## Calculated density, volume per atom and formation energy of crystals that contain silver

Below are the density, volume per atom and formation energy of 8 crystals that contain silver. All values were calculated with optB88-vdW in VASP 6.6.1.

```
crystal     structure  density (g/cm³)  volume per atom (Å³)  formation energy (eV/atom)
NaGa2AgTe4        I-4              4.9                 32.96                      -0.394
TiAl2Ag          P3m1              5.2                 16.76                      -0.047
Al2CuAg          P3m1              6.0                 15.61                      -0.016
LiAg2           P-3m1              7.4                 16.72                      -0.138
LiAg2Sn       Heusler              7.6                 18.58                      -0.232
Ti3Ag5           Amm2              8.2                 17.26                       0.096
CuAgRu           P3m1             10.4                 14.50                       0.326
Ag5Pt3           R-3m             14.0                 16.67                      -0.033
```

A larger volume per atom tended to go with a lower formation energy. A counterexample was Ti3Ag5 compared with LiAg2. Its volume per atom of 17.26 Å³ exceeded the 16.72 Å³ of LiAg2, but its formation energy of 0.096 eV/atom was higher than the -0.138 eV/atom of LiAg2. For volume per atom, the extremes were NaGa2AgTe4 at 32.96 Å³ and CuAgRu at 14.50 Å³.